**Crystals of space group P-43m compared by band gap, mean nearest-neighbour distance and bulk modulus**

The table below lists the band gap, mean nearest-neighbour distance and bulk modulus of 13 crystals of space group P-43m. I calculated all values with PBEsol in the unnamed plane-wave code.

<table>
<tr><th>crystal</th><th>band gap (eV)</th><th>mean nearest-neighbour distance (Å)</th><th>bulk modulus (GPa)</th></tr>
<tr><td>Hg4Te3Se</td><td>0.00</td><td>2.736</td><td>44.03</td></tr>
<tr><td>GaIn3Sb4</td><td>0.00</td><td>2.730</td><td>44.68</td></tr>
<tr><td>Sc4PdPt3Sb4</td><td>0.47</td><td>2.724</td><td>121.32</td></tr>
<tr><td>Sc4Au4Ge3Sn</td><td>0.26</td><td>2.692</td><td>106.27</td></tr>
<tr><td>Hf4PdPt3Ge4</td><td>0.90</td><td>2.634</td><td>159.77</td></tr>
<tr><td>Hg4TeS3</td><td>0.00</td><td>2.593</td><td>54.22</td></tr>
<tr><td>AlGa7Pt4</td><td>0.00</td><td>2.554</td><td>135.99</td></tr>
<tr><td>Pt4Si5Ge3</td><td>0.00</td><td>2.509</td><td>154.24</td></tr>
<tr><td>Ga4Sb3P</td><td>0.00</td><td>2.502</td><td>57.37</td></tr>
<tr><td>V4Fe4BiSb3</td><td>0.27</td><td>2.481</td><td>173.01</td></tr>
<tr><td>Zr3TiNi4Ge4</td><td>0.69</td><td>2.478</td><td>153.41</td></tr>
<tr><td>Ti4Ni3PtGe4</td><td>0.33</td><td>2.445</td><td>161.56</td></tr>
<tr><td>Zn3GaN4</td><td>0.00</td><td>1.937</td><td>155.66</td></tr>
</table>

- As a rule of thumb, the mean nearest-neighbour distance and the bulk modulus pull in opposite directions here: where the mean nearest-neighbour distance is larger, the bulk modulus tends to be lower.
- The rule does not hold for Hf4PdPt3Ge4 compared with Ga4Sb3P. Its mean nearest-neighbour distance is larger (2.634 Å versus 2.502 Å), but its bulk modulus is higher (159.77 GPa versus 57.37 GPa).
- The largest mean nearest-neighbour distance in the table belongs to Hg4Te3Se, at 2.736 Å, and the smallest to Zn3GaN4, at 1.937 Å.
- Ga4Sb3P and Zr3TiNi4Ge4 have almost the same mean nearest-neighbour distance, 2.502 Å and 2.478 Å, but clearly different bulk moduli: 57.37 GPa and 153.41 GPa.

Band gaps calculated with PBEsol are usually smaller than measured ones. Calculations like these cannot tell us whether all of these crystals can actually be made, and some of them exist only on paper.